The following table summarises band gaps for 11 crystals of space group C2/m. The values were computed in VASP at the G0W0@PBEsol level. Prior to these calculations, the structures had been relaxed with r2SCAN. The mean atomic mass follows directly from the formula of each crystal and is not a calculated result.

| crystal | band gap (eV) | mean atomic mass (u) |
|---|---|---|
| InCu7O4 | 0.48 | 52.0 |
| Si | 0.73 | 28.1 |
| TlCu7O4 | 0.77 | 59.4 |
| YGa3Cu4O8 | 2.04 | 42.5 |
| AlGa2Ag3O6 | 2.11 | 48.8 |
| Y3GaCu4O8 | 2.53 | 44.9 |
| Sc2AlIn3N6 | 2.70 | 45.4 |
| C | 4.84 | 12.0 |
| Y2Ti2O7 | 6.13 | 35.0 |
| Si3GeO8 | 6.77 | 23.7 |
| YAl3O6 | 6.83 | 26.6 |

Values of the band gap range from 0.48 eV for InCu7O4 to 6.83 eV for YAl3O6. The band gap and the mean atomic mass tend to move in opposite directions, a larger band gap usually being accompanied by a lower mean atomic mass. An exception is seen for Sc2AlIn3N6 and Si: Sc2AlIn3N6 has the larger band gap of the two (2.70 eV against 0.73 eV), yet its mean atomic mass is higher (45.4 u against 28.1 u).